The table below lists the density of states near the Fermi level and maximum zone-centre phonon frequency without LO shift of 16 elemental crystals, calculated with r2SCAN in the unnamed code.

| crystal | structure | DOS within 0.2 eV of the Fermi level (states/eV per atom) | max. phonon at Γ, no LO shift (cm⁻¹) |
|---|---|---|---|
| Fe | hcp | 1.151 | 339 |
| Al | hcp | 0.378 | 327 |
| Cu | hcp | 0.311 | 259 |
| Rh | hcp | 1.606 | 244 |
| Os | hcp | 0.554 | 220 |
| Pd | hcp | 2.174 | 214 |
| Ir | hcp | 1.133 | 199 |
| Ta | hcp | 1.218 | 192 |
| Sn | diamond | 0.031 | 189 |
| In | Cmce | 0.231 | 158 |
| Lu | hcp | 1.642 | 127 |
| Sn | I4_1/amd | 0.442 | 126 |
| Bi | R-3m | 0.070 | 114 |
| Ge | hcp | 0.403 | 101 |
| Hf | hcp | 0.664 | 94 |
| Pb | hcp | 0.520 | 56 |

- In this table, the maximum zone-centre phonon frequency without LO shift and the density of states near the Fermi level show no clear relation to each other.
- With 192 cm⁻¹ and 189 cm⁻¹, Ta and Sn (diamond) hardly differ in maximum zone-centre phonon frequency without LO shift, and yet the density of states near the Fermi level of Ta, 1.218 states/eV per atom, is clearly distinct from that of Sn (diamond), 0.031 states/eV per atom.
- Of the crystals in the table, Pd has the highest density of states near the Fermi level, 2.174 states/eV per atom, and Sn (diamond) the lowest, 0.031 states/eV per atom.